**Crystals of space group Fm-3m that contain chlorine, with calculated minimum direct gaps**

Calculations with PBEsol in FLEUR gave the minimum direct gaps shown here. The table contains 15 crystals of space group Fm-3m that contain chlorine. These calculations start from structures relaxed with r2SCAN. The mean atomic mass follows directly from the formula of each crystal.

| crystal | minimum direct gap (eV) | mean atomic mass (u) |
|---|---|---|
| Tl2AgBiCl6 | 2.146 | 93.83 |
| CsTlCl3 | 1.552 | 88.73 |
| Tl2SnCl6 | 2.393 | 82.24 |
| Cs2PtCl6 | 1.924 | 74.84 |
| Rb2AgBiCl6 | 2.688 | 70.05 |
| Cs2SnCl6 | 2.640 | 66.36 |
| Rb2PtCl6 | 1.758 | 64.30 |
| K2AgBiCl6 | 2.683 | 60.77 |
| Cs2NaYCl6 | 4.987 | 59.04 |
| Rb2TeCl6 | 2.724 | 56.80 |
| LiScAg2Cl6 | 1.579 | 48.03 |
| Rb2TiCl6 | 2.123 | 47.94 |
| TiSnCl6 | 1.562 | 47.41 |
| K2SnCl6 | 2.384 | 45.51 |
| K2LiScCl6 | 3.701 | 34.28 |

The largest value of the minimum direct gap is 4.987 eV, for Cs2NaYCl6. The smallest is 1.552 eV, for CsTlCl3. In this table, the minimum direct gap does not follow the mean atomic mass in any clear way.